Computed values: transverse speed of sound, volume per atom and Poisson's ratio of crystals of space group Pm-3

In this example, UPET and PET-OMAD-S were used to calculate the transverse speed of sound, volume per atom and Poisson's ratio for 15 crystals of space group Pm-3, and the results are collected in the table below.

```
crystal  transverse speed of sound (km/s)  volume per atom (Å³)  Poisson's ratio
GaMo6P                                3.6                 14.39            0.280
AlPtW6                                2.7                 15.35            0.294
Mo6SiGe                               3.7                 14.55            0.273
Nb6SnSb                               2.7                 18.08            0.313
Ta6AlSb                               2.3                 17.55            0.306
PtIrMo6                               2.7                 15.14            0.343
Nb6AlPt                               2.6                 16.94            0.327
Ta6GaPt                               2.3                 16.84            0.314
Ta6AlPt                               2.3                 16.92            0.306
V6SiAs                                3.8                 12.65            0.281
TaW7                                  2.5                 16.18            0.314
Nb6AlP                                2.9                 16.32            0.316
AgPtMo6                               2.8                 15.31            0.340
Nb6AuPt                               2.4                 17.10            0.341
PtRhMo6                               2.8                 15.07            0.345
```

Among these crystals, Nb6SnSb has the largest volume per atom (18.08 Å³). The smallest value, 12.65 Å³, is found for V6SiAs. Next, compare volume per atom and transverse speed of sound. In this table, a larger volume per atom usually goes along with a lower transverse speed of sound.

Not every pair follows it. Compare Nb6SnSb and Ta6GaPt: the volume per atom of Nb6SnSb is 18.08 Å³, that of Ta6GaPt is 16.84 Å³, but for the transverse speed of sound we find 2.7 km/s for Nb6SnSb and 2.3 km/s for Ta6GaPt, so the transverse speed of sound of Nb6SnSb is higher. For a further exception, take Nb6AlP and PtIrMo6. You would expect Nb6AlP, with the larger volume per atom of 16.32 Å³ against 15.14 Å³, to follow the trend. Its transverse speed of sound, however, is higher: 2.9 km/s for Nb6AlP compared with 2.7 km/s for PtIrMo6.